# Computed elastic constant C13, Young's modulus and maximum zone-centre phonon frequency without LO shift of crystals that contain tantalum

Below are 11 crystals that contain tantalum. Their elastic constant C13, Young's modulus and maximum zone-centre phonon frequency without LO shift come from MACE-MPA-0 calculations carried out in MACE.

```
crystal             C13 (GPa)  Young's modulus (GPa)  max. phonon at Γ, no LO shift (cm⁻¹)
TaNb3P3C (R3m)            121                    170                                   501
ZrTaN2 (P-3m1)            209                    320                                   396
TaV4C5 (I4/mmm)           136                    485                                   639
Ta2Ag (CdI2 type)          77                    100                                   132
Ta3NbRu4 (I4/mmm)         143                    182                                   206
Ta5W5N12 (P321)           180                    265                                   510
Ta4NbMoC2N4 (P3m1)        199                    310                                   508
HfTa3P2C2 (P3m1)          175                    254                                   416
TaNb3C2N2 (R-3m)          281                    307                                   599
Ta2Nb3CN4 (P3m1)          212                    380                                   556
TaCo4Mo (P-6m2)           155                    225                                   317
```

A higher maximum zone-centre phonon frequency without LO shift tends to go with a higher Young's modulus in this table. Ta5W5N12 and ZrTaN2 go against this tendency: Ta5W5N12 has the higher maximum zone-centre phonon frequency without LO shift (510 cm⁻¹ against 396 cm⁻¹), yet its Young's modulus, 265 GPa, is lower than that of ZrTaN2, 320 GPa. The highest maximum zone-centre phonon frequency without LO shift belongs to TaV4C5, at 639 cm⁻¹. The lowest belongs to Ta2Ag, at 132 cm⁻¹.